Calculations with PBEsol, performed in GPAW 26.7.0, provide the surface energy, electron affinity, ionisation energy and minimum direct gap of the 8 films that contain sulfur tabulated below.

| crystal | crystal structure | film | surface energy (J/m²) | electron affinity (eV) | ionisation energy (eV) | minimum direct gap (eV) |
|---|---|---|---|---|---|---|
| Mg2ZnS3(11-20) | P-3m1 | 5.4 Å | 1.044 | 4.381 | 4.60 | 0.337 |
| PbSnS2(10-10) | R-3m | 7.1 Å | 0.336 | 4.267 | 4.97 | 0.819 |
| ZnCd2SeS2(100) | I-4m2 | 6.1 Å | 0.446 | 4.070 | 5.61 | 1.542 |
| Bi2SO2(101) | I4/mmm | 10.9 Å | 0.640 | 2.978 | 4.58 | 1.603 |
| AlGa2InS6(010) | Cm | 5.5 Å | 0.353 | 4.350 | 5.96 | 1.612 |
| RbInS2(110) | I-42d | 10.4 Å | 0.374 | 3.098 | 5.15 | 2.060 |
| SiS2(110) | I-42d | 7.8 Å | 0.697 | 4.426 | 6.71 | 2.309 |
| CdSO4(100) | Pmn2_1 | 6.5 Å | 0.384 | 4.620 | 7.66 | 3.396 |

The electron affinity and the ionisation energy show a broad tendency to go together. Crystals with a larger electron affinity mostly also have a higher ionisation energy. A counterexample is provided by Mg2ZnS3(11-20) and ZnCd2SeS2(100). The former has the larger electron affinity, 4.381 eV as opposed to 4.070 eV, but the lower ionisation energy, 4.60 eV as opposed to 5.61 eV. The crystals CdSO4(100) and Bi2SO2(101) mark the two ends of the range in electron affinity, with 4.620 eV and 2.978 eV, respectively.